# Density, volume per atom and band gap of crystals that contain gallium

Here we look at 8 crystals that contain gallium. For each one, PBEsol+U calculations in VASP gave the density, volume per atom and band gap shown in the table.

| crystal | structure | density (g/cm³) | volume per atom (Å³) | band gap (eV) |
|---|---|---|---|---|
| AlGaCu2Te4 | I-4 | 5.665 | 26.901 | 0.85 |
| GaCuSeS | Cc | 5.114 | 19.832 | 0.85 |
| AlGaCu2Se4 | I-4 | 5.224 | 21.445 | 0.88 |
| GaCuO2 | P6_3/mmc | 6.294 | 10.901 | 1.26 |
| AlGaCu2S4 | I-4 | 4.015 | 18.199 | 1.67 |
| ZnGa4CdO8 | F-43m | 6.362 | 10.900 | 2.06 |
| ZnAlGa3CdO8 | R3m | 6.027 | 10.664 | 2.32 |
| ScZnGaO4 | R3m | 5.220 | 11.091 | 2.76 |

A series in which one element moves down its group shows the band gap decreasing at every step: AlGaCu2S4 1.67 eV, AlGaCu2Se4 0.88 eV, AlGaCu2Te4 0.85 eV. Compare the band gap and volume per atom columns: a larger band gap tends to go with a smaller volume per atom. An exception is ScZnGaO4: its band gap is larger than that of ZnGa4CdO8 (2.76 eV against 2.06 eV), yet its volume per atom is larger (11.091 Å³ against 10.900 Å³).

Not all of these crystals may be possible to make, and calculations of this kind cannot decide that. Some exist only on paper.